Substitution energy, change in volume per atom and distance to the site's neighbours of nitrogen-doped crystals

Calculated values of substitution energy, change in volume per atom and distance to the site's neighbours for 10 nitrogen-doped crystals follow. Method: SevenNet-0. Program: SevenNet 0.13.0.

| crystal | crystal structure | defect | substitution energy (eV) | change in volume (%) | mean distance to neighbours (Å) |
|---|---|---|---|---|---|
| Ca6PtO8 | Fm-3m | N-doped, cell of 60 atoms | 4.9 | 0.497 | 2.36 |
| Mg3SeO2 | P-3m1 | N-doped, cell of 24 atoms | 2.9 | -0.264 | 2.18 |
| NbSi2BiO8 | I-4m2 | N-doped, cell of 36 atoms | 3.6 | 0.242 | 1.75 |
| LaYGeO5 | Pc | N-doped, cell of 32 atoms | 4.8 | 1.895 | 1.79 |
| ZrO2 | P4_2/nmc | N-doped, cell of 24 atoms | 5.1 | 0.412 | 2.14 |
| CuO | P4_2/mmc | N-doped, cell of 32 atoms | 2.6 | -0.382 | 1.89 |
| SiO2 | P4_2/mnm | N-doped, cell of 24 atoms | 4.9 | 0.539 | 1.83 |
| ReO3 | ReO3 type | N-doped, cell of 32 atoms | 3.2 | 0.044 | 1.86 |
| Ge | diamond | N-doped, cell of 32 atoms | 1.2 | -4.133 | 2.06 |
| MgZnO2 | P4/mmm | N-doped, cell of 32 atoms | 4.5 | 0.094 | 2.12 |

Crystals with a larger change in volume per atom mostly have a higher substitution energy. Against this, N-doped LaYGeO5 has a larger change in volume per atom than N-doped ZrO2 (1.895 % against 0.412 %) but a lower substitution energy (4.8 eV against 5.1 eV). Each defect is neutral, and its energy is for exchange of atoms with the pure elements.